Here we compare 17 crystals of two elements. For each, the table gives the elastic constant C11 and longitudinal speed of sound. These were calculated with MACE-MPA-0+D3(BJ), using MACE.

\begin{tabular}{lrr}
\hline
crystal & C11 (GPa) & longitudinal speed of sound (km/s) \\
\hline
NbN (I4\_1md) & 702.4 & 8.80 \\
HfO2 (fluorite) & 600.2 & 6.19 \\
ZrO2 (P4\_2/nmc) & 328.4 & 6.63 \\
CaO (rock salt) & 224.4 & 8.02 \\
SrO (rock salt) & 188.3 & 5.87 \\
CdO (wurtzite) & 129.8 & 4.27 \\
BaO (rock salt) & 127.4 & 4.42 \\
Mg2Si (antifluorite) & 106.6 & 7.02 \\
GaSb (wurtzite) & 92.0 & 4.06 \\
ZnSe (zinc blende) & 85.1 & 4.38 \\
MgSe (wurtzite) & 74.5 & 4.69 \\
CdTe2 (Pa-3) & 63.5 & 3.01 \\
CdS (zinc blende) & 63.1 & 3.92 \\
CdSe (wurtzite) & 59.7 & 3.30 \\
B2S3 (P3\_121) & 59.3 & 5.03 \\
TiO2 (P3\_121) & 35.7 & 3.47 \\
AgI (wurtzite) & 35.2 & 2.51 \\
\hline
\end{tabular}

The longitudinal speed of sound is highest for NbN (8.80 km/s). It is lowest for AgI (2.51 km/s). A higher elastic constant C11 usually means a higher longitudinal speed of sound in this table. The link is a tendency, not an exact one.

One exception is GaSb against B2S3. GaSb has the higher elastic constant C11 (92.0 GPa against 59.3 GPa). Yet its longitudinal speed of sound is lower: 4.06 km/s against 5.03 km/s. We see the same break with SrO and Mg2Si. For SrO, the elastic constant C11 is 188.3 GPa. For Mg2Si, it is 106.6 GPa. So SrO has the higher elastic constant C11 of the two. Still, its longitudinal speed of sound is lower: 5.87 km/s for SrO and 7.02 km/s for Mg2Si. The 4 crystals that contain cadmium have a mean longitudinal speed of sound of 3.62 km/s. The others have a mean of 5.47 km/s.